**A table of densities of states near the Fermi level for crystals of space group R3m**

In this example, Quantum ESPRESSO and revPBE were used to calculate the densities of states near the Fermi level for 8 crystals of space group R3m, and the results are collected in the table below. As a preparation step, all crystal structures were relaxed with PBEsol. Strictly speaking, the mean atomic mass is not a result of these calculations but a value that follows from the formula.

```
crystal	DOS within 0.2 eV of the Fermi level (states/eV per atom)	mean atomic mass (u)
SiGe2C2	0.25	39.47
Si3GeSn2C4	0.10	44.23
InCuO3	0.34	45.27
KMoSO	0.44	45.78
InBP2	0.07	46.89
InAgO3	0.28	54.14
Si7Ge2Pb	0.10	54.91
BiFeO3	0.52	62.56
```

A first guess might be that mean atomic mass and density of states near the Fermi level go together, but in this table they show no clear relation. Looking down the column, BiFeO3 has the highest density of states near the Fermi level in the table (0.52 states/eV per atom), while InBP2 has the lowest (0.07 states/eV per atom). Splitting the table into two groups helps. Those that contain oxygen, 4 crystals in all, average 0.40 states/eV per atom in density of states near the Fermi level, compared with 0.13 states/eV per atom for the rest.